The table gives elastic constant C33 and shear modulus for 16 crystals of space group I4/mmm, calculated with PBE in the unnamed code.

| crystal | C33 (GPa) | shear modulus (GPa) |
|---|---|---|
| Y2Sc3N5 | 343 | 133.9 |
| Sc2InN3 | 298 | 122.1 |
| Y2ScInN4 | 281 | 110.3 |
| Ba4TaNbAl2O12 | 211 | 102.3 |
| Zr3NbO8 | 496 | 99.3 |
| Pd2Si | 184 | 40.6 |
| YScSn | 150 | 37.7 |
| BaO2 | 107 | 34.8 |
| Sc2SeO2 | 171 | 27.8 |
| K2NiO2 | 77 | 14.6 |
| VO2 | 124 | 10.6 |
| Cs2RbF3 | 39 | 10.3 |
| Cs5Ca2As3 | 31 | 10.2 |
| Cs2RbCl3 | 28 | 6.4 |
| Cs2RbBr3 | 24 | 5.4 |
| Cs2RbI3 | 20 | 4.2 |

Crystals with a higher shear modulus mostly have a higher elastic constant C33 as well. Sc2InN3 and Zr3NbO8 are an exception. The shear modulus of Sc2InN3, 122.1 GPa, exceeds that of Zr3NbO8, 99.3 GPa, yet the elastic constant C33 of Sc2InN3 is lower: 298 GPa against 496 GPa.